The table lists the calculated minimum direct gaps of 13 crystals of space group Cmm2, obtained at the HSE06@PBE level with GPAW 26.7.0. The structures used here had first been relaxed with r2SCAN. Unlike the other columns, the mean atomic mass required no calculation beyond the formula.

| crystal | minimum direct gap (eV) | mean atomic mass (u) |
|---|---|---|
| MgZn2CdTe2Se2 | 1.722 | 85.08 |
| Zn2CdSnTe2Se2 | 1.742 | 96.88 |
| Mg2Sb3AsO12 | 2.979 | 37.82 |
| TaAu3Te2S2 | 1.980 | 136.40 |
| Mg3CdTe2S2 | 2.161 | 63.08 |
| Mg2TaSb3O12 | 3.817 | 43.71 |
| Ta2MoO8 | 3.235 | 53.26 |
| Hf2NbIrO8 | 2.423 | 64.17 |
| WMoO6 | 2.757 | 46.97 |
| Zn2CdHgTe2Se2 | 0.911 | 107.11 |
| HfGeSn2O8 | 3.643 | 51.38 |
| Zn3CdTe2S2 | 1.495 | 78.48 |
| Hf2SiGeO8 | 4.693 | 48.81 |

At one end of the range was Hf2SiGeO8, with a minimum direct gap of 4.693 eV. At the other was Zn2CdHgTe2Se2, with 0.911 eV. The mean atomic mass and the minimum direct gap tended to move in opposite directions in this table.

The tendency did not hold for TaAu3Te2S2 and Zn3CdTe2S2. Although TaAu3Te2S2 had the higher mean atomic mass, 136.40 u against 78.48 u, its minimum direct gap was larger (1.980 eV against 1.495 eV). Among the 6 crystals that contain tellurium, the minimum direct gap averaged 1.669 eV, against 3.364 eV among the rest.